Calculated defect formation energy, maximum shift of a host atom and outward shift of the neighbours for lithium vacancies

Below are 7 lithium vacancies. For each, defect formation energy, maximum shift of a host atom and outward shift of the neighbours were computed with PBE in VASP.

```
crystal    crystal structure                                      defect  defect formation energy (eV)  max. shift of a host atom (Å)  mean outward shift of neighbours (Å)
Li2Zn                    R3m  Li vacancy (site 1 of 2), cell of 26 atoms                          0.56                           0.10                                 -0.03
LiCu3                 I4/mmm                Li vacancy, cell of 31 atoms                          1.17                           0.04                                 -0.04
LiNbSO                  Pmm2                Li vacancy, cell of 31 atoms                          1.25                           0.09                                  0.09
LiAg3O2                 Ibam                Li vacancy, cell of 23 atoms                          3.42                           0.31                                  0.24
Li2BrCl                 R-3m                Li vacancy, cell of 27 atoms                          3.93                           0.15                                  0.08
NaLiTa2O6                 R3                Li vacancy, cell of 39 atoms                          4.66                           0.15                                  0.12
LiAlO2                  R-3m                Li vacancy, cell of 63 atoms                          4.81                           0.10                                  0.05
```

No crystal in the table exceeds the Li vacancy in LiAg3O2 in maximum shift of a host atom, at 0.31 Å. None falls below the Li vacancy in LiCu3, at 0.04 Å. Where the outward shift of the neighbours is larger, the maximum shift of a host atom is mostly larger too. The Li vacancy in LiNbSO and the Li vacancy in Li2Zn go against this. The Li vacancy in LiNbSO has the larger outward shift of the neighbours (0.09 Å against -0.03 Å) but the smaller maximum shift of a host atom (0.09 Å against 0.10 Å).

All defects here carry no charge. Energies refer to atoms exchanged with the pure elements.